### Crystals of space group Pm: formation energy, density and bulk modulus

The table below lists the formation energy, density and bulk modulus of 12 crystals of space group Pm. All values were calculated with MACE-MPA-0 in MACE.

| crystal | formation energy (eV/atom) | density (g/cm³) | bulk modulus (GPa) |
|---|---|---|---|
| Ga7SbAs8 | -0.2566 | 5.11 | 51.42 |
| Al2Cd3HgPd2 | -0.2356 | 8.55 | 54.79 |
| Ti5NiSiPbB | -0.4295 | 6.60 | 134.41 |
| NiAuPd2Si4 | -0.3476 | 8.24 | 136.34 |
| Sc3Al3Ga2N8 | -1.2548 | 3.96 | 151.69 |
| Ni3RuSi3Ge | -0.4825 | 6.96 | 163.73 |
| Hf2TaNiSi4 | -0.5378 | 9.57 | 163.91 |
| Co4Ni4Si5Ge3 | -0.4334 | 6.92 | 166.72 |
| Ti3CoNi2Si2Ge | -0.7477 | 6.18 | 174.96 |
| NiPdPt6Si8 | -0.6472 | 10.95 | 179.94 |
| Sc4AlIn3N8 | -0.9716 | 5.89 | 185.15 |
| NbSi2GeO8 | -2.4260 | 5.06 | 231.38 |

Of the crystals in the table, NbSi2GeO8 had the highest bulk modulus, at 231.38 GPa, and Ga7SbAs8 the lowest, at 51.42 GPa. Crystals with a higher formation energy generally had a lower bulk modulus. A comparison of Co4Ni4Si5Ge3 and Sc3Al3Ga2N8 gave a contrary result: Co4Ni4Si5Ge3 had a higher formation energy (-0.4334 eV/atom, against -1.2548 eV/atom for Sc3Al3Ga2N8), but its bulk modulus was higher (166.72 GPa, against 151.69 GPa). Among the crystals in the table, 8 contain silicon. Their mean bulk modulus was 168.92 GPa, while that of the others was 110.76 GPa.